For 18 crystals of two elements, the mean nearest-neighbour distance and band gap were computed with revPBE+D3(BJ). The program used was Quantum ESPRESSO. The table summarises the results.

\begin{tabular}{lrr}
\hline
crystal & mean nearest-neighbour distance (Å) & band gap (eV) \\
\hline
AlN (wurtzite) & 1.882 & 4.4 \\
ZnCl2 (P4\_2/nmc) & 2.290 & 3.9 \\
ZnS (P6\_3mc) & 2.314 & 2.4 \\
BeTe (wurtzite) & 2.400 & 2.1 \\
LiCl (rock salt) & 2.501 & 7.0 \\
CdCl2 (P4\_2/nmc) & 2.536 & 2.7 \\
CdSe (zinc blende) & 2.640 & 0.7 \\
HgSe (zinc blende) & 2.665 & 0.0 \\
CaS (rock salt) & 2.805 & 2.4 \\
CdTe (wurtzite) & 2.814 & 0.9 \\
HgTe (zinc blende) & 2.828 & 0.0 \\
In2Au (antifluorite) & 2.836 & 0.0 \\
AgBr (rock salt) & 2.857 & 0.8 \\
Bi2Se3 (R-3m) & 2.893 & 0.1 \\
Mg2Sb (antifluorite) & 2.914 & 0.0 \\
AuSb2 (fluorite) & 2.919 & 0.0 \\
Bi2Te3 (R-3m) & 3.088 & 0.3 \\
BaZn (CsCl type) & 3.492 & 0.0 \\
\hline
\end{tabular}

When we compare band gap and mean nearest-neighbour distance, we find that they tend to move in opposite directions: a larger band gap mostly goes with a smaller mean nearest-neighbour distance. The tendency does not hold for every pair. Compare AgBr and HgSe: AgBr has the larger band gap (0.8 eV against 0.0 eV), while its mean nearest-neighbour distance is larger (2.857 Å against 2.665 Å). The same kind of deviation appears for Bi2Te3 and HgTe. The band gap is larger for Bi2Te3 (0.3 eV) than for HgTe (0.0 eV), and yet Bi2Te3 has the larger mean nearest-neighbour distance, 3.088 Å compared with 2.828 Å. Of the crystals in the table, 3 contain chlorine. Their mean band gap is 4.5 eV, whereas the remaining crystals have a mean of 0.9 eV.